For 10 crystals of space group Fm-3m, we calculated minimum direct gap and volume per atom with PW91, using GPAW. The results are given in the following table.

| crystal | minimum direct gap (eV) | volume per atom (Å³) |
|---|---|---|
| Mg2OsH6 | 3.4 | 8.22 |
| ScTaGe2O6 | 1.6 | 13.02 |
| Sr2CaMoO6 | 2.1 | 14.31 |
| Sr2MoPbO6 | 0.6 | 16.00 |
| ZrZnF6 | 6.4 | 16.69 |
| Cs2GeCl6 | 2.2 | 32.61 |
| Cs2SnCl6 | 2.7 | 34.06 |
| Cs2HfCl6 | 4.2 | 34.13 |
| Cs2PbCl6 | 1.4 | 34.95 |
| Cs2SnI6 | 0.2 | 48.13 |

The minimum direct gap does not follow the volume per atom in any evident way for this set of crystals.